We start from 10 crystals of four elements. For each of them the table gives the volume per atom and Debye temperature, calculated at the MACE-MPA-0 level with MACE 0.3.16.

```
crystal     structure  volume per atom (Å³)  elastic Debye temperature (K)
Cr2WMoSi8         P-1                 12.89                          704.1
Sr2ZrHfO6      P2_1/c                 14.13                          504.1
TiNi3Ru3Mo       P4mm                 13.23                          430.1
LuScIn2O6       P-3m1                 13.67                          406.6
Ta5NbCN2           P1                 13.77                          389.5
ScIn2Cu3O6      P-3m1                 13.94                          346.4
Na4Mg4SbP3         Cm                 27.00                          285.6
AlGa3Sb3As         Cm                 28.23                          251.0
HfWTe2Se2        P2/m                 25.91                          160.4
AlInAg2Te4     P222_1                 33.37                          158.6
```

No crystal in the table exceeds AlInAg2Te4 in volume per atom (33.37 Å³), and none falls below Cr2WMoSi8 (12.89 Å³). In most cases, the crystal with the higher Debye temperature has the smaller volume per atom.

Compare Sr2ZrHfO6 with LuScIn2O6. Although Sr2ZrHfO6 has the higher Debye temperature of the two (504.1 K against 406.6 K), its volume per atom of 14.13 Å³ is larger than the 13.67 Å³ of LuScIn2O6. Averaged over the 3 crystals that contain oxygen, the volume per atom is 13.91 Å³. For the remaining crystals the average is 22.06 Å³.